# Calculated effective electron mass and band gap for crystals that contain oxygen

For 8 crystals that contain oxygen, the effective electron mass and band gap were calculated with PBE using Quantum ESPRESSO, and the results are collected below. The structures used here come from an earlier relaxation with LDA. The mean atomic mass in the table is not a calculated result. It follows directly from the formula.

```
crystal	mean atomic mass (u)	electron mass (mₑ)	band gap (eV)
ZrHfPb2O6 (Pmm2)	78	0.32	2.247
ZrHf3O8 (C2/m)	63	0.79	3.959
BaSrZr2O6 (P4/mmm)	50	0.48	3.356
ScTaGe2O6 (Fm-3m)	47	0.28	1.781
TaAlGe2O6 (Fm-3m)	45	0.28	2.072
Sc2ZnO4 (spinel)	31	0.47	3.156
SiGeO4 (C2)	27	0.56	4.561
YAl3O6 (R3)	27	0.46	5.310
```

Crystals with a larger effective electron mass mostly have a larger band gap as well. ZrHf3O8 does not fit this tendency. Its effective electron mass is larger than that of YAl3O6 (0.79 mₑ against 0.46 mₑ), yet its band gap is smaller (3.959 eV against 5.310 eV). Keep in mind that PBE usually underestimates band gaps compared with measurement.